The table below lists change in volume per atom and distance to the site's neighbours for 13 point defects in crystals that contain yttrium, calculated with PBEsol in VASP 6.6.1.

```
crystal    crystal structure                                                              defect  change in volume (%)  mean distance to neighbours (Å)
YB6                    Pm-3m                                                             16.7% C                  −3.1                            1.633
Y2MgS4                spinel                                          Ti-doped, cell of 28 atoms                  −2.8                            2.513
Y2Sc2AlN5                R3m                                          Hf-doped, cell of 30 atoms                  −1.9                            2.235
YSc4N5                I4/mmm                                                               10% O                  −0.7                            2.335
Y2Se2S                 P-6m2  Bi-doped, −1% biaxial strain in the (0001) plane, cell of 35 atoms                  −0.5                            2.839
YSb                rock salt                                                            12.5% Sn                   0.1                            3.062
RbYCdN2                P-4m2                                          Ga-doped, cell of 30 atoms                   0.6                            2.056
Y6ScInN8                P2/m                                                             6.25% C                   0.7                            2.447
YTaO4                   P2/c                                                             12.5% N                   0.9                            1.936
LuYO3                  P-3m1                                          Ca-doped, cell of 30 atoms                   1.3                            2.428
Y3ScO6                    R3                                          Bi-doped, cell of 30 atoms                   1.4                            2.371
YFe2Si2               I4/mmm                                          Sb-doped, cell of 25 atoms                   2.8                            2.461
Y2TaNbO8                  C2                                                             12.5% P                   6.1                            1.924
```

The distance to the site's neighbours of YSb with 12.5% Sn is the largest in the set (3.062 Å), and that of YB6 with 16.7% C is the smallest (1.633 Å). Change in volume per atom and distance to the site's neighbours show no clear relation in this table.